### Minimum direct gaps across a set of crystals that contain nitrogen

For this report, 16 crystals that contain nitrogen were studied. Their minimum direct gaps, as calculated with r2SCAN+D4 in VASP 6.6.1, are shown in the table. For the relaxation of the crystal structures, PBEsol was used, a different method from the one behind these values. Unlike the other columns, the mean atomic mass was not calculated in the runs but simply worked out from the formula. Whether all of these crystals can be made is not something these calculations can show. Some of them exist only on paper.

```
crystal,structure,minimum direct gap (eV),mean atomic mass (u)
AlB4N5,R3m,4.5,14.0
BNO4,I-4,7.3,14.8
Si3N4,Fd-3m,4.0,20.0
AlGa2BN4,P-42m,3.4,29.2
GaAlN2,R-3m,3.5,31.2
GaAlN2,R3m,3.2,31.2
Al3InN4,P3m1,1.8,31.5
SrMg2N2,P-3m1,2.4,32.8
Al2GaInN4,Cm,2.2,36.8
Sr2CN2Cl2,C2/m,5.1,40.9
GaN,wurtzite,2.3,41.9
Sr2HN,R-3m,2.1,47.6
Ca2IN,R-3m,2.8,55.3
GaIn3N4,P3m1,0.3,58.8
GaIn3N4,P6_3mc,0.5,58.8
La2I2NCl,P-4m2,1.7,96.8
```

The minimum direct gap and the mean atomic mass tend to move in opposite directions, so a larger minimum direct gap usually comes with a lower mean atomic mass. An exception is Ca2IN: its minimum direct gap is larger than that of Al3InN4 (2.8 eV against 1.8 eV), yet its mean atomic mass is higher (55.3 u against 31.5 u). BNO4 has the largest minimum direct gap in the table (7.3 eV), while the smallest minimum direct gap belongs to GaIn3N4 (P3m1) (0.3 eV). For the crystals that contain boron, 3 in total, the mean minimum direct gap is 5.1 eV. For the rest it is 2.5 eV.